## Crystals of space group P3m1 that contain sulfur: formation energy and lattice parameter a

CP2K 2026.2 calculations at the optB88-vdW level gave the formation energy and lattice parameter a of 14 crystals of space group P3m1 that contain sulfur shown in the table. The mean atomic mass depends only on the formula and is therefore not a calculated result.

\begin{tabular}{lrrr}
\hline
crystal & mean atomic mass (u) & formation energy (eV/atom) & a (Å) \\
\hline
ZrSnSe2S2 & 72 & -0.9898 & 3.79 \\
NbSnSe3S & 80 & -0.4709 & 3.64 \\
Ge2SeS3 & 53 & -0.2595 & 3.52 \\
GeSnSe2S2 & 69 & -0.2631 & 3.73 \\
Ti2Te3S & 85 & -0.8021 & 3.68 \\
Mo2Te3S & 101 & -0.3629 & 3.50 \\
BaHfS3 & 82 & -1.8539 & 4.49 \\
TaNbTe2S2 & 99 & -0.8072 & 3.54 \\
BaZrS3 & 65 & -1.8705 & 4.53 \\
TaMoTe2S2 & 99 & -0.6680 & 3.47 \\
BaTiS3 & 56 & -1.5957 & 4.38 \\
WSnS4 & 72 & -0.5241 & 3.52 \\
Ga4TeSeS2 & 69 & -0.6072 & 3.83 \\
W2Te3S & 130 & -0.1788 & 3.49 \\
\hline
\end{tabular}

For most crystals in the table, a larger lattice parameter a corresponds to a lower formation energy. GeSnSe2S2 has a larger lattice parameter a than TaMoTe2S2 (3.73 Å against 3.47 Å), but its formation energy is higher (-0.2631 eV/atom against -0.6680 eV/atom). Averaged over the 3 crystals that contain barium, the lattice parameter a is 4.47 Å, compared with 3.61 Å for the remaining crystals.